**Crystals that contain zinc: volume per atom and formation energy**

The table lists the volume per atom and formation energy of 7 crystals that contain zinc, which we calculate with r2SCAN in VASP 6.6.1. Unlike the other columns, the mean atomic mass comes directly from the formula rather than from the calculations.

```
crystal,structure,volume per atom (Å³),formation energy (eV/atom),mean atomic mass (u)
Mg3ZnS4,P4/mmm,17.2,-1.42,33.3
ZnIn2GeO6,P4/mmm,10.9,-1.18,46.4
LaZn3O4,P-43m,14.4,-1.92,49.9
Zn3P2,Ia-3,18.2,-0.24,51.6
MgZn2,P6_3/mmc,16.0,-0.15,51.7
ZnSnAsP,R3m,23.9,-0.23,72.5
Zn3CdHg2S6,P1,22.5,-0.68,75.2
```

The data show a broad trend in which the volume per atom is larger where the mean atomic mass is higher. The tendency does not hold for LaZn3O4 and Mg3ZnS4. With a mean atomic mass of 49.9 u, LaZn3O4 exceeds Mg3ZnS4 (33.3 u) in this respect, but its volume per atom of 14.4 Å³ is smaller than that of Mg3ZnS4, which is 17.2 Å³. ZnSnAsP has the largest volume per atom in the table (23.9 Å³), and ZnIn2GeO6 has the smallest volume per atom (10.9 Å³).